**Table of calculated density, formation energy and mean nearest-neighbour distance for crystals that contain tantalum**

Calculations with PET-OMat-S in UPET 0.3.1 were carried out for 17 crystals that contain tantalum. The table gives the resulting density, formation energy and mean nearest-neighbour distance. The column for mean atomic mass is computed from the formula of each crystal and is independent of the method used. It should be borne in mind that these calculations do not show whether every crystal listed can be made. Some are known only as hypothetical structures.

| crystal | density (g/cm³) | formation energy (eV/atom) | mean atomic mass (u) | mean nearest-neighbour distance (Å) |
|---|---|---|---|---|
| HfTiTa2Si4 (Pmmm) | 9.07 | −0.35 | 87.6 | 2.61 |
| Ti2TaCoSi4 (Pmmm) | 6.56 | −0.36 | 56.0 | 2.48 |
| TiTa2VSi4 (P2/m) | 7.32 | −0.14 | 71.6 | 2.50 |
| Ta2Cr3CN4 (Amm2) | 10.42 | −0.62 | 58.6 | 2.10 |
| Ta2PtWSiGe3 (Pm) | 12.65 | −0.02 | 123.3 | 2.55 |
| TaSiC2 (Pm) | 7.81 | 0.06 | 58.3 | 1.95 |
| Ta2V3Si (P6_3/mmc) | 10.18 | −0.34 | 90.5 | 2.59 |
| Ta3Si5Ge (C2) | 9.30 | −0.42 | 84.0 | 2.59 |
| CsTaSe3 (P6_3mc) | 5.55 | −1.00 | 110.2 | 2.74 |
| TiTaN2 (P4/mmm) | 10.39 | −1.38 | 64.2 | 2.17 |
| Ta4Co6CuRh (Cm) | 13.06 | −0.18 | 103.7 | 2.49 |
| Ta4CN (P-3) | 15.13 | −0.79 | 125.0 | 2.17 |
| Ta2Co (I4/mcm) | 14.98 | −0.24 | 140.3 | 2.57 |
| Ta3NbPt2 (Pmc2_1) | 16.16 | −0.33 | 171.0 | 2.70 |
| Ta2NbCrN4 (P3m1) | 9.34 | −0.71 | 70.4 | 1.96 |
| TaNbC2 (P-3m1) | 10.92 | −0.58 | 74.5 | 2.24 |
| TaNbVC3 (Imm2) | 9.37 | −0.51 | 60.1 | 2.17 |

At the two ends of the range in mean nearest-neighbour distance are TaSiC2, with 1.95 Å, and CsTaSe3, with 2.74 Å. There is a general tendency for the mean atomic mass to be higher in crystals with a larger mean nearest-neighbour distance. One departure from the trend concerns Ta3Si5Ge and Ta4CN. With a mean nearest-neighbour distance of 2.59 Å, Ta3Si5Ge lies above Ta4CN at 2.17 Å, but its mean atomic mass, 84.0 u, is lower than that of Ta4CN, 125.0 u.